The table holds calculated density of states near the Fermi level, surface energy and work function of 12 films with (11-20) faces. Method: LDA. Program: GPAW 26.7.0.

```
crystal,crystal structure,film,DOS within 0.2 eV of the Fermi level (states/eV per atom),surface energy (J/m²),work function (eV)
NiSnSb2(11-20),R3m,8.3 Å,0.516,0.237,4.68
MnCdTe2(11-20),P-3m1,6.1 Å,0.547,0.523,4.93
ScCoTeSe(11-20),P3m1,3.7 Å,1.161,0.689,4.69
PtBi(11-20),NiAs type,8.7 Å,0.541,0.896,4.57
MgAg(11-20),R-3m,6.0 Å,0.389,0.972,3.79
LuCoTeSe(11-20),P3m1,5.6 Å,0.896,1.069,4.06
CaMn2AsP(11-20),P3m1,7.5 Å,0.571,1.431,3.97
MgB2(11-20),P6/mmm,10.6 Å,0.300,2.785,4.66
WMoN2(11-20),P6_3/mmc,7.0 Å,0.575,2.844,4.67
NbAlN2(11-20),R-3m,7.2 Å,0.344,3.236,3.93
TaMoC2(11-20),P-6m2,7.3 Å,0.614,3.476,4.45
TaNbN2(11-20),P-6m2,8.8 Å,0.536,3.510,4.52
```

Sorting by work function gives no clear order in the density of states near the Fermi level. For ScCoTeSe(11-20) and WMoN2(11-20), the work function is close: 4.69 eV and 4.67 eV. The density of states near the Fermi level, however, is 1.161 states/eV per atom for ScCoTeSe(11-20) and 0.575 states/eV per atom for WMoN2(11-20).